## Results for crystals of four elements: band gap and effective hole mass

We calculated band gap and effective hole mass for 13 crystals of four elements. All values come from r2SCAN calculations carried out in GPAW 26.7.0. Before these calculations, all structures were relaxed with PBEsol.

```
crystal      structure  band gap (eV)  hole mass (mₑ)
Cs2TeBrCl5        I4mm          2.623            1.75
Al3In2BN6           P1          2.731            1.66
SrLi4Se2Br2     P4/mmm          3.100            0.90
ZrHfPb2O6         P4mm          2.609            0.58
Al2GaInSe6          R3          0.774            0.51
CuSeCN             R3m          2.170            0.51
Al4Ga2SbAs5       P3m1          0.316            0.27
AlGa2InP4           Pm          1.646            0.26
Al2GaAs2P           P1          1.730            0.26
AlIn2AsP2         P3m1          1.180            0.21
Al3InSb3As         R3m          0.886            0.19
GaIn2AsP2           Cc          1.149            0.19
GaIn5As2P4          P1          0.908            0.17
```

Of all the entries, Cs2TeBrCl5 reaches the largest effective hole mass and GaIn5As2P4 the smallest, with 1.75 mₑ and 0.17 mₑ respectively. There is a general tendency for a larger band gap to go with a larger effective hole mass. The comparison of AlIn2AsP2 with Al2GaInSe6 runs against the tendency: the band gap of AlIn2AsP2 is larger (1.180 eV against 0.774 eV), whereas its effective hole mass is smaller (0.21 mₑ against 0.51 mₑ).